A look at Young's modulus, Poisson's ratio and longitudinal speed of sound in crystals of space group Pm-3m

For 14 crystals of space group Pm-3m, we calculated the Young's modulus, Poisson's ratio and longitudinal speed of sound with CHGNet 0.3.0, using the chgnet package, and gathered the results in the table.

| crystal | Young's modulus (GPa) | Poisson's ratio | longitudinal speed of sound (km/s) |
|---|---|---|---|
| LaRh3B | 55 | 0.4399 | 4.312 |
| Ba3PbO | 25 | 0.3746 | 2.689 |
| Sr3PbO | 44 | 0.3555 | 3.581 |
| Hf4C3N | 241 | 0.3531 | 5.517 |
| Ca3PbO | 52 | 0.3631 | 4.262 |
| Sr3BiN | 21 | 0.3925 | 2.757 |
| Sr3BiP | 22 | 0.3684 | 2.974 |
| Hf4CN3 | 181 | 0.3829 | 5.071 |
| MgCd3O4 | 118 | 0.3520 | 5.268 |
| Pb4TeSe3 | 10 | 0.4575 | 2.311 |
| CeRh3B | 68 | 0.4450 | 4.863 |
| Mg3ZnO4 | 181 | 0.2740 | 7.285 |
| Se | 34 | 0.4371 | 4.202 |
| KNa3H4 | 26 | 0.3419 | 5.194 |

No crystal in the table exceeds the Young's modulus of Hf4C3N, at 241 GPa, and none falls below that of Pb4TeSe3, at 10 GPa. Crystals with a higher longitudinal speed of sound tend to have a higher Young's modulus as well, though not in every case. The trend does not hold for KNa3H4 and LaRh3B. With 5.194 km/s against 4.312 km/s, KNa3H4 is the one whose longitudinal speed of sound is higher, but its Young's modulus is lower (26 GPa against 55 GPa). On average, the Young's modulus is 148 GPa for the 3 crystals that contain nitrogen and 58 GPa for the others. Swap one element for the next one down its group, and the Young's modulus goes down every time: Ca3PbO 52 GPa, Sr3PbO 44 GPa, Ba3PbO 25 GPa.